Computed maximum zone-centre phonon frequency without LO shift and volume per atom for a set of crystals that contain germanium

For 11 crystals that contain germanium, the maximum zone-centre phonon frequency without LO shift and volume per atom were calculated with LDA in CP2K, and the table gathers the results. No calculation is behind the mean atomic mass. The formula of each crystal determines it.

| crystal | structure | max. phonon at Γ, no LO shift (cm⁻¹) | volume per atom (Å³) | mean atomic mass (u) |
|---|---|---|---|---|
| ZnGeN2 | P-6m2 | 666 | 12.3 | 41.51 |
| GeSn2C | Pmm2 | 611 | 20.2 | 80.52 |
| Si3Ge | Pmc2_1 | 497 | 20.0 | 39.22 |
| Si7Ge | R3 | 455 | 17.7 | 33.65 |
| Rb2Ge2Br3Cl3 | P-4m2 | 214 | 28.8 | 66.23 |
| Ge3SeS2 | I4/mmm | 197 | 19.4 | 60.16 |
| GaInGe2Te5 | R3m | 197 | 27.0 | 107.53 |
| La2GeBr2 | R-3m | 186 | 31.6 | 102.05 |
| Ga2Ge2Te5 | P-3m1 | 185 | 25.8 | 102.52 |
| GePb2Se3 | P-3m1 | 172 | 24.9 | 120.66 |
| GePb3 | C2/m | 113 | 26.2 | 173.56 |

At the top stands ZnGeN2, whose maximum zone-centre phonon frequency without LO shift of 666 cm⁻¹ is the highest in the table. At the other end lies GePb3, at 113 cm⁻¹. Sorting the table by mean atomic mass reveals a broad trend: crystals with a higher mean atomic mass mostly have a lower maximum zone-centre phonon frequency without LO shift. One pair that goes against it is ZnGeN2 and Si7Ge. Although ZnGeN2 has the higher mean atomic mass, 41.51 u compared with 33.65 u, its maximum zone-centre phonon frequency without LO shift of 666 cm⁻¹ is higher than the 455 cm⁻¹ of Si7Ge.